For 20 elemental crystals, the Fermi velocity and density of states near the Fermi level were calculated with PBE+SOC, using Elk. The results are given in the following table. The crystal structures had been relaxed beforehand with PBEsol.

| crystal | mean Fermi velocity (×10⁵ m/s) | DOS within 0.2 eV of the Fermi level (states/eV per atom) |
|---|---|---|
| Sb (Pm-3m) | 15.2 | 0.50 |
| Rh (fcc) | 6.0 | 1.30 |
| Sn (Pm-3m) | 13.3 | 0.53 |
| Ta (bcc) | 6.0 | 1.36 |
| Cu (fcc) | 10.9 | 0.30 |
| Ag (bcc) | 13.8 | 0.28 |
| Sb (bcc) | 14.3 | 0.59 |
| In (I4/mmm) | 15.1 | 0.44 |
| Al (P6_3/mmc) | 13.1 | 0.41 |
| Sn (I4/mmm) | 15.1 | 0.52 |
| In (Pm-3m) | 13.3 | 0.53 |
| Co (P6_3/mmc) | 3.0 | 0.89 |
| Nb (bcc) | 5.7 | 1.47 |
| V (bcc) | 4.1 | 1.74 |
| Mo (bcc) | 8.0 | 0.61 |
| Rb (bcc) | 7.3 | 0.89 |
| Sc (hcp) | 2.4 | 1.94 |
| Y (hcp) | 2.6 | 1.95 |
| W (bcc) | 8.0 | 0.43 |
| Ti (bcc) | 3.1 | 2.18 |

The Fermi velocity and the density of states near the Fermi level tended to move in opposite directions: where the Fermi velocity was higher, the density of states near the Fermi level was usually lower. An exception to this tendency was Sb (bcc): its Fermi velocity was higher than that of W (14.3 ×10⁵ m/s against 8.0 ×10⁵ m/s), yet its density of states near the Fermi level was higher (0.59 states/eV per atom against 0.43 states/eV per atom).

The tendency was also broken by Sn (I4/mmm), whose Fermi velocity of 15.1 ×10⁵ m/s was higher than the 10.9 ×10⁵ m/s of Cu, even though its density of states near the Fermi level was higher, at 0.52 states/eV per atom compared with 0.30 states/eV per atom for Cu. The density of states near the Fermi level ranged from 0.28 states/eV per atom for Ag to 2.18 states/eV per atom for Ti.